# Point defects in crystals that contain arsenic: maximum gap near the Fermi level, distance to the site's neighbours and change in volume per atom

For 8 point defects in crystals that contain arsenic, the table gives the maximum gap near the Fermi level, distance to the site's neighbours and change in volume per atom as calculated with LDA. The calculations were run in GPAW 26.7.0.

```
crystal     crystal structure                      defect  max. gap near the Fermi level (eV)  mean distance to neighbours (Å)  change in volume (%)
AlBAs2                    R3m   S-doped, cell of 28 atoms                                0.43                            1.986                 −1.95
Al3BAs4                   R3m  Zn-doped, cell of 32 atoms                                0.39                            2.371                 −0.71
Al2Ga2As3P                 Pm                    8.33% Si                                0.67                            2.389                 −0.06
GaAlAs2                    Cm                    12.5% Si                                0.57                            2.397                 −0.06
Al2AsP                  P-4m2   S-doped, cell of 32 atoms                                1.02                            2.418                 −1.23
Al3As2P                  Imm2  Ge-doped, cell of 30 atoms                                1.05                            2.430                  1.07
Al4AsP3                   R3m  Te-doped, cell of 32 atoms                                1.10                            2.639                  1.01
AlAs                 wurtzite                    5.56% Pb                                0.61                            2.717                  2.04
```

The smallest change in volume per atom belongs to S-doped AlBAs2, at −1.95 %. The largest belongs to AlAs with 5.56% Pb, at 2.04 %. Looking down the columns, the crystals with the larger change in volume per atom usually also have the larger distance to the site's neighbours. Compare Al2Ga2As3P with 8.33% Si and S-doped Al2AsP: the change in volume per atom is larger for Al2Ga2As3P with 8.33% Si (−0.06 %, against −1.23 %), but the distance to the site's neighbours is smaller (2.389 Å, against 2.418 Å).